## Calculated maximum shift of a host atom and outward shift of the neighbours of silicon vacancies in crystals that contain germanium

We list 14 silicon vacancies in crystals that contain germanium in the table below. Each row shows the maximum shift of a host atom and outward shift of the neighbours of one crystal. These values were computed with PBE in GPAW.

```
crystal	crystal structure	defect	max. shift of a host atom (Å)	mean outward shift of neighbours (Å)
Si10GeSn	Cm	Si vacancy (site 7 of 10), cell of 23 atoms	2.36	-0.590
Si2Ge3Sn	P3m1	Si vacancy (next to 1 Ge and 3 Si), cell of 23 atoms	1.96	-0.536
Si7Ge3	Cm	Si vacancy (site 2 of 7), cell of 29 atoms	0.67	-0.317
Si3Ge2	Cm	Si vacancy (site 1 of 6), cell of 29 atoms	0.51	-0.285
SiGe7	Cm	Si vacancy, cell of 31 atoms	0.41	-0.099
Si7Ge	Amm2	Si vacancy (site 1 of 5), cell of 31 atoms	0.40	-0.145
Si5Ge6Sn	Pm	Si vacancy (site 5 of 5), cell of 23 atoms	0.36	-0.099
Si5Ge	I-4m2	Si vacancy (site 2 of 3), cell of 29 atoms	0.34	-0.255
Si4Ge	Cm	Si vacancy (site 7 of 8), cell of 29 atoms	0.34	-0.200
Si2Ge3SnN8	Pm	Si vacancy (site 1 of 2), cell of 27 atoms	0.33	0.010
Si9Ge	Cm	Si vacancy (site 7 of 9), cell of 29 atoms	0.31	-0.174
SiGe	wurtzite	Si vacancy, cell of 35 atoms	0.26	-0.164
Ge2SiN4	R3m	Si vacancy (4-fold site), cell of 27 atoms	0.21	0.206
Ta2W2Si7Ge	Imm2	Si vacancy (site 2 of 7), cell of 23 atoms	0.11	0.000
```

- In most cases, the crystal with the larger maximum shift of a host atom has the smaller outward shift of the neighbours.
- The Si vacancy in SiGe7 and the Si vacancy in Si5Ge go against this tendency. The maximum shift of a host atom of the Si vacancy in SiGe7 is larger, at 0.41 Å against 0.34 Å. Yet its outward shift of the neighbours is larger, at -0.099 Å against -0.255 Å.
- The mean maximum shift of a host atom is 1.25 Å for the 4 crystals that contain tin. It is 0.36 Å for all other crystals.
- The Si vacancy in Si10GeSn has the largest maximum shift of a host atom in the table, at 2.36 Å. The Si vacancy in Ta2W2Si7Ge has the smallest, at 0.11 Å.